For 9 crystals of space group Cc, the Poisson's ratio and effective electron mass were calculated with PBE using VASP, and the table gives the results.

```json
[
  {"crystal": "AlGaSe3", "Poisson's ratio": 0.209, "electron mass (mₑ)": 0.2},
  {"crystal": "LiPSe2", "Poisson's ratio": 0.217, "electron mass (mₑ)": 0.4},
  {"crystal": "SiSnN2O", "Poisson's ratio": 0.227, "electron mass (mₑ)": 0.4},
  {"crystal": "SnCO4", "Poisson's ratio": 0.268, "electron mass (mₑ)": 0.6},
  {"crystal": "GaCuSeS", "Poisson's ratio": 0.294, "electron mass (mₑ)": 0.1},
  {"crystal": "ZrSiN2O", "Poisson's ratio": 0.331, "electron mass (mₑ)": 2.3},
  {"crystal": "BaSeS", "Poisson's ratio": 0.332, "electron mass (mₑ)": 0.3},
  {"crystal": "HfGeN2O", "Poisson's ratio": 0.339, "electron mass (mₑ)": 0.7},
  {"crystal": "AlAgSeS", "Poisson's ratio": 0.346, "electron mass (mₑ)": 0.2}
]
```

AlAgSeS has the highest Poisson's ratio, 0.346, while AlGaSe3 has the lowest, 0.209. The Poisson's ratio and the effective electron mass vary here without an evident connection. A mean Poisson's ratio of 0.324 holds for the 3 crystals that contain sulfur. The remaining ones average 0.265.